**Calculated ionisation energy, electron affinity and band gap for films that contain scandium**

Below you'll find ionisation energy, electron affinity and band gap for 6 films that contain scandium. These are calculated values. I used SIESTA with vdW-DF-C09. The structures were relaxed with PBE before these calculations.

| crystal | crystal structure | film | ionisation energy (eV) | electron affinity (eV) | band gap (eV) |
|---|---|---|---|---|---|
| ScInN2(10-10) | R-3m | 3.8 Å | 4.484 | 4.003 | 0.5 |
| YSc3In3Bi2N9(010) | – | 7 Å, Bi at the surface | 3.681 | 3.104 | 0.6 |
| Sc3Al2N5(100) | C2/m | 13.9 Å | 4.537 | 3.625 | 0.9 |
| YScInN3(010) | – | 7 Å, Y at the surface | 3.855 | 2.700 | 1.2 |
| ScInO3(100) | C2/m | 17.5 Å | 6.086 | 4.158 | 1.9 |
| ScGaN2(11-20) | P3m1 | 6.8 Å | 4.369 | 2.387 | 2.0 |

YSc3In3Bi2N9(010) has the lowest ionisation energy here, 3.681 eV. At the other end is ScInO3(100), with 6.086 eV. If you sort by electron affinity, the ionisation energy mostly rises along with it. A larger electron affinity tends to mean a higher ionisation energy. ScGaN2(11-20) and YSc3In3Bi2N9(010) are a counterexample. With 3.104 eV against 2.387 eV, YSc3In3Bi2N9(010) has the larger electron affinity. But its ionisation energy is lower: 3.681 eV, against 4.369 eV for ScGaN2(11-20).